What follows is a table of 13 point defects in crystals that contain phosphorus with their maximum gap near the Fermi level and defect formation energy, each value calculated with PBEsol in VASP.

```
crystal    crystal structure                                                               defect  max. gap near the Fermi level (eV)  defect formation energy (eV)
GaAlP2                  P3m1                                   P-on-Al antisite, cell of 36 atoms                                0.35                          2.76
AlGaIn4P6                 Cm                           In vacancy (site 2 of 4), cell of 35 atoms                                0.43                          4.04
GaBP2                   P3m1                                   B-on-Ga antisite, cell of 36 atoms                                0.45                         -0.37
Ga2InP3                I-4m2                                   P-on-Ga antisite, cell of 30 atoms                                0.48                          2.62
Al3Ga2P5                  Cm                            P vacancy (site 1 of 5), cell of 29 atoms                                0.83                          3.73
AlP                    I-4m2  Al vacancy, −2% biaxial strain in the (001) plane, cell of 31 atoms                                0.93                          4.95
SiP                        –              Si-on-P antisite (site 3 of 3), sheet, cell of 36 atoms                                0.98                          2.10
AlInAsP                   Cm           In-on-Al antisite (next to 1 As and 3 P), cell of 36 atoms                                1.00                          0.60
Al3GaP4                P-43m                                          P vacancy, cell of 31 atoms                                1.01                          3.97
Al2AsP                    Cm                           Al vacancy (site 1 of 6), cell of 47 atoms                                1.07                          4.75
Al2GaAs2P               P3m1                                  Al-on-Ga antisite, cell of 24 atoms                                1.19                         -0.25
NiP2O6                 P-31m                                     H interstitial, cell of 28 atoms                                1.60                          0.70
CsPH2O4               P2_1/m                            O vacancy (site 1 of 3), cell of 31 atoms                                5.38                          3.61
```

As far as this table goes, the maximum gap near the Fermi level shows no clear dependence on the defect formation energy. The highest defect formation energy belongs to the Al vacancy in AlP and the lowest defect formation energy belongs to the B-on-Ga antisite in GaBP2, with values of 4.95 eV and -0.37 eV.

All defects here are neutral, with energies given for atoms exchanged with the pure elements.